Change in volume per atom and substitution energy calculated for lanthanum-doped crystals

The table below lists the change in volume per atom and substitution energy of 9 lanthanum-doped crystals, all calculated with PET-OMat-S in UPET.

```
crystal    crystal structure                                                               defect  change in volume (%)  substitution energy (eV)
ScBiO3                   R3c                                           La-doped, cell of 30 atoms                 4.469                       1.0
Sc2Si2O7               Fd-3m                                           La-doped, cell of 44 atoms                 3.433                       1.2
TiO2                I4_1/amd                                           La-doped, cell of 30 atoms                 7.374                       2.0
MgZnO2                P4/mmm                                           La-doped, cell of 32 atoms                 7.108                       1.1
ThWB4                   Cmmm                                           La-doped, cell of 24 atoms                 0.253                       0.5
ThTc2Si2              I4/mmm  La-doped, +1.6% biaxial strain in the (001) plane, cell of 25 atoms                 0.663                       0.5
Ba3Al3Ga2           P6_3/mmc                                           La-doped, cell of 32 atoms                -2.014                      -0.5
SrPd5                 P6/mmm                                           La-doped, cell of 36 atoms                -0.164                      -1.4
Pa3Sb4                 I-43d                                           La-doped, cell of 28 atoms                 1.118                      -1.4
```

Crystals with a larger change in volume per atom tend to have a higher substitution energy as well. Compared with La-doped ThWB4, La-doped Pa3Sb4 has a larger change in volume per atom (1.118 % vs. 0.253 %) and still a lower substitution energy (-1.4 eV vs. 0.5 eV), contrary to the trend. At the upper end of the range of change in volume per atom lies La-doped TiO2 with 7.374 %, and at the lower end La-doped Ba3Al3Ga2 with -2.014 %. On average, crystals that contain oxygen (4 of them) show a change in volume per atom of 5.596 %, and the others one of -0.029 %.

Defect energies are for neutral defects, with atoms exchanged with the pure elements.